VASP calculations at the PBEsol level were carried out for 9 crystals that contain zinc, and the resulting effective electron mass, effective hole mass and band gap are tabulated below. A calculation with PBEsol usually yields band gaps that are smaller than measured.

```
crystal      structure  electron mass (mₑ)  hole mass (mₑ)  band gap (eV)
Na2ZnBr4          Pnma                0.35             1.1            3.7
ZnSiO3            Imm2                0.33             1.0            2.5
Mg4ZnSe2S3        Imm2                0.21             0.8            2.4
Mg3Zn2CdS6        P3m1                0.19             0.6            1.9
MgZn3S4             Pm                0.19             0.5            2.3
Mg3Zn3Te5Se       P31m                0.11             0.3            1.0
Zn8TeSe7           R3m                0.08             0.3            0.4
MgZn7Te8            Pm                0.10             0.2            1.3
Li4Mg3ZnAs4      P-43m                0.31             0.2            1.2
```

The effective electron mass ranges from 0.08 mₑ for Zn8TeSe7 to 0.35 mₑ for Na2ZnBr4. Where the effective electron mass is larger, the band gap is, as a rule, larger too. This tendency is not followed by Li4Mg3ZnAs4 and MgZn3S4. Although Li4Mg3ZnAs4 has the larger effective electron mass (0.31 mₑ against 0.19 mₑ), its band gap is smaller (1.2 eV against 2.3 eV). The mean effective electron mass amounts to 0.10 mₑ among the 3 crystals that contain tellurium and to 0.26 mₑ among the rest.